**Crystals that contain copper: calculated density, volume per atom and density of states near the Fermi level**

Calculated values of the density, volume per atom and density of states near the Fermi level are presented for 6 crystals that contain copper. The calculations were carried out with GPAW at the r2SCAN level.

| crystal | structure | density (g/cm³) | volume per atom (Å³) | DOS within 0.2 eV of the Fermi level (states/eV per atom) |
|---|---|---|---|---|
| LiAl2Cu | Heusler | 3.83 | 13.47 | 0.202 |
| Ti2Al3Cu | Cm | 4.40 | 15.11 | 0.678 |
| NaCu2 | P6/mmm | 5.54 | 15.01 | 0.273 |
| Al4NiCu2Ag | Pmmm | 6.20 | 13.44 | 0.192 |
| In3Cu2Sn | Amm2 | 7.88 | 20.74 | 0.357 |
| CdCu5 | P6/mmm | 8.60 | 13.84 | 0.323 |

The density of states near the Fermi level is highest for Ti2Al3Cu, at 0.678 states/eV per atom, and lowest for Al4NiCu2Ag, at 0.192 states/eV per atom. A higher density of states near the Fermi level is, for the most part, accompanied by a larger volume per atom. Ti2Al3Cu and In3Cu2Sn run counter to this tendency. The density of states near the Fermi level of Ti2Al3Cu (0.678 states/eV per atom) exceeds that of In3Cu2Sn (0.357 states/eV per atom), whereas the volume per atom of Ti2Al3Cu (15.11 Å³) is smaller than that of In3Cu2Sn (20.74 Å³).